Calculations with LAK in VASP 6.6.1 supplied the change in volume per atom and maximum gap near the Fermi level of the 7 point defects in crystals that contain phosphorus shown in the table.

| crystal | crystal structure | defect | change in volume (%) | max. gap near the Fermi level (eV) |
|---|---|---|---|---|
| Al3Ga3AsP5 | Pmm2 | Sn-doped, cell of 24 atoms | 3.588 | 0.759 |
| Ca3PCl3 | Pm-3m | Se-doped, cell of 28 atoms | 0.283 | 2.594 |
| Al3GaSb2P2 | P-4m2 | S-doped, cell of 32 atoms | 0.044 | 1.049 |
| Al4AsP3 | P-4m2 | 12.5% Ge, +1.5% biaxial strain in the (001) plane | 0.756 | 1.626 |
| In5As2P3 | I-4m2 | 10% Si | −2.279 | 0.767 |
| In5AsP4 | R3m | 8.33% S | 1.370 | 0.735 |
| Al2PN | R3m | 25% S | −0.992 | 0.429 |

Sn-doped Al3Ga3AsP5 shows the largest change in volume per atom in the table (3.588 %), while In5As2P3 with 10% Si shows the smallest change in volume per atom (−2.279 %). The change in volume per atom does not follow the maximum gap near the Fermi level in any evident manner here. Although their maximum gap near the Fermi level is almost equal (0.759 eV for Sn-doped Al3Ga3AsP5, 0.767 eV for In5As2P3 with 10% Si), the two crystals differ markedly in change in volume per atom, with 3.588 % and −2.279 %.